Table of lattice parameter a and effective hole mass for crystals of space group P4mm

For 6 crystals of space group P4mm I calculated the lattice parameter a and effective hole mass with r2SCAN+D3(BJ) in VASP 6.6.1. The results are in the table that follows. I derived the mean atomic mass from each formula. It is not an output of the calculations.

| crystal | a (Å) | hole mass (mₑ) | mean atomic mass (u) |
|---|---|---|---|
| MgSnO2 | 3.815 | 1.6 | 43.75 |
| Bi2BrClO2 | 3.906 | 1.3 | 94.22 |
| MgSn3O4 | 3.823 | 0.9 | 55.55 |
| CdSnO2 | 3.886 | 0.7 | 65.78 |
| MgZnSn2O4 | 3.842 | 0.6 | 48.89 |
| ZnCdSn2O4 | 3.907 | 0.6 | 59.90 |

- I find the largest lattice parameter a for ZnCdSn2O4, 3.907 Å, and the smallest lattice parameter a for MgSnO2, 3.815 Å.
- Crystals with a larger lattice parameter a tend to have a higher mean atomic mass as well, though not in every case.
- One exception is MgZnSn2O4: its lattice parameter a is larger than that of MgSn3O4 (3.842 Å against 3.823 Å), yet its mean atomic mass is lower (48.89 u against 55.55 u).
- The 3 crystals that contain magnesium have a mean lattice parameter a of 3.827 Å. For the others the mean is 3.900 Å.
- I compared Bi2BrClO2 and ZnCdSn2O4: the lattice parameter a is 3.906 Å for Bi2BrClO2 and 3.907 Å for ZnCdSn2O4, nearly equal, while the mean atomic mass is 94.22 u for Bi2BrClO2 and 59.90 u for ZnCdSn2O4.